### Table of density, mean nearest-neighbour distance and minimum direct gap for crystals that contain strontium

Below are 20 crystals that contain strontium with their density, mean nearest-neighbour distance and minimum direct gap. I computed every value in VASP at the LDA level.

```
crystal      structure  density (g/cm³)  mean nearest-neighbour distance (Å)  minimum direct gap (eV)
SrMg2Sb2         P-3m1             4.38                                2.933                      1.5
SrAu2S4         I4_1/a             6.76                                2.427                      1.0
BaSrHf2O6       P4/mmm             8.23                                2.206                      3.8
Sr2NbAlO6       P4/mmm             5.57                                2.059                      1.1
BaSrZr2O6         Amm2             5.92                                2.191                      3.5
SrHfO3          I4/mcm             7.96                                2.153                      4.1
SrMg2P2          P-3m1             2.97                                2.668                      2.1
Sr2ZnWO6        P2_1/c             7.16                                2.043                      3.1
SrSnS2          P2_1/c             4.57                                2.675                      1.2
SrCaTi2O6        Fm-3m             4.70                                2.077                      1.8
SrGaGeH           P3m1             5.33                                2.091                      0.4
Sr3Te2O9          R-3c             6.07                                2.075                      2.3
BaSrZrTiO6        Pmm2             5.83                                2.095                      2.5
Sr2ZrSnS2O4       I4/m             5.23                                2.303                      3.1
SrGaSiH           P3m1             4.42                                2.080                      1.1
SrHfO3            R-3c             7.94                                2.139                      4.1
Sr2LuNbO6       P4/mmm             6.59                                2.141                      0.3
SrZrO3            R-3c             5.60                                2.155                      3.7
SrHf2PbO6         Amm2             9.13                                2.110                      3.7
SrCaHf2O6         Amm2             7.21                                2.088                      4.1
```

In this table I see no clear relation between the density and the mean nearest-neighbour distance. The density hardly differs between SrMg2Sb2 and SrGaSiH, at 4.38 g/cm³ and 4.42 g/cm³, yet the mean nearest-neighbour distance is 2.933 Å for SrMg2Sb2 and 2.080 Å for SrGaSiH.